## Crystals of space group P2/m compared by formation energy, density of states near the Fermi level and volume per atom

The table below lists the formation energy, density of states near the Fermi level and volume per atom of 6 crystals of space group P2/m, all calculated with RPBE in SIESTA 5.4.2.

\begin{tabular}{lrrr}
\hline
crystal & formation energy (eV/atom) & DOS within 0.2 eV of the Fermi level (states/eV per atom) & volume per atom (Å³) \\
\hline
LaAlAu3Ge & -0.54 & 0.4 & 21.33 \\
LaAlInAu3 & -0.55 & 0.5 & 22.27 \\
LaAlAu3Si & -0.52 & 0.4 & 20.43 \\
TaWMo2 & -0.09 & 0.4 & 16.69 \\
LaAlGaAu3 & -0.60 & 0.5 & 21.01 \\
ZrW2Mo & 0.09 & 0.8 & 17.48 \\
\hline
\end{tabular}

By and large, the higher the formation energy, the smaller the volume per atom. LaAlAu3Ge and LaAlGaAu3 go against this tendency. LaAlAu3Ge has the higher formation energy (−0.54 eV/atom against −0.60 eV/atom), yet its volume per atom is larger than that of LaAlGaAu3: 21.33 Å³ compared with 21.01 Å³. ZrW2Mo tops the list for formation energy with 0.09 eV/atom, while LaAlGaAu3 comes last with −0.60 eV/atom.